This table records the calculated gap between filled and empty levels, substitution energy and distance to the site's neighbours for 11 selenium-doped crystals. All calculations were done with r2SCAN in the unnamed plane-wave code.

| crystal | crystal structure | defect | gap between filled and empty levels (eV) | substitution energy (eV) | mean distance to neighbours (Å) |
|---|---|---|---|---|---|
| ZnHgS2 | P6_3mc | Se-doped, cell of 32 atoms | 0.796 | 0.114 | 2.5140 |
| Nb4As3P | C2 | Se-doped, cell of 32 atoms | 0.000 | -0.030 | 2.6071 |
| Ge3N4 | P6_3/m | Se-doped, cell of 42 atoms | 1.558 | 5.654 | 1.9858 |
| BeCd3S4 | P-43m | Se-doped, cell of 32 atoms | 2.056 | 0.267 | 2.2880 |
| ZnS | R3m | Se-doped, cell of 40 atoms | 2.646 | 0.383 | 2.4177 |
| SbS2 | – | Se-doped, sheet, cell of 30 atoms | 1.672 | 0.116 | 2.5490 |
| GaAs | Pa-3 | Se-doped, cell of 32 atoms | 0.000 | 0.177 | 2.5944 |
| YGaO3 | P6_3cm | Se-doped, cell of 30 atoms | 2.771 | 4.360 | 2.2827 |
| CaV2O6 | C2/m | Se-doped, cell of 54 atoms | 1.903 | 3.249 | 2.1893 |
| CdSiP2 | I-42d | Se-doped, cell of 40 atoms | 1.376 | 2.321 | 2.6702 |
| Cu2AgPS4 | Pmn2_1 | Se-doped, cell of 32 atoms | 1.425 | 0.388 | 2.4188 |

A larger gap between filled and empty levels tended to go with a smaller distance to the site's neighbours in this set. The tendency did not hold for Se-doped ZnS and Se-doped Ge3N4. Although the gap between filled and empty levels of Se-doped ZnS was larger (2.646 eV, compared with 1.558 eV), its distance to the site's neighbours came out larger (2.4177 Å, compared with 1.9858 Å). Another exception was found for Se-doped SbS2 and Se-doped Cu2AgPS4. Although the gap between filled and empty levels of Se-doped SbS2 was larger (1.672 eV, compared with 1.425 eV for Se-doped Cu2AgPS4), its distance to the site's neighbours of 2.5490 Å was larger than the 2.4188 Å of Se-doped Cu2AgPS4.

All defects were treated as neutral. Their energies were taken relative to the pure elements, with which the atoms were exchanged.